We calculated the formation energy and mean nearest-neighbour distance of 6 crystals of four elements with rVV10, using Quantum ESPRESSO 7.5. The values are collected below.

```
crystal     structure  formation energy (eV/atom)  mean nearest-neighbour distance (Å)
AlB2PN2            Cm                       -0.61                                1.605
GaB2PN2            Cm                       -0.40                                1.615
InB2PN2            Cm                       -0.21                                1.650
GePbTeC           R3m                        0.69                                2.245
SnPbTeC           R3m                        0.74                                2.419
Ga3GeSbSe7       P3m1                       -0.34                                2.688
```

At the two ends of the mean nearest-neighbour distance range are Ga3GeSbSe7, with 2.688 Å, and AlB2PN2, with 1.605 Å. Sorting by mean nearest-neighbour distance roughly sorts by formation energy too: a larger mean nearest-neighbour distance mostly goes with a higher formation energy. Compare Ga3GeSbSe7 and GePbTeC: the mean nearest-neighbour distance of Ga3GeSbSe7 is larger (2.688 Å against 2.245 Å), while its formation energy of -0.34 eV/atom is lower than the 0.69 eV/atom of GePbTeC. In the series AlB2PN2 1.605 Å, GaB2PN2 1.615 Å, InB2PN2 1.650 Å, each step down the group gives a higher mean nearest-neighbour distance.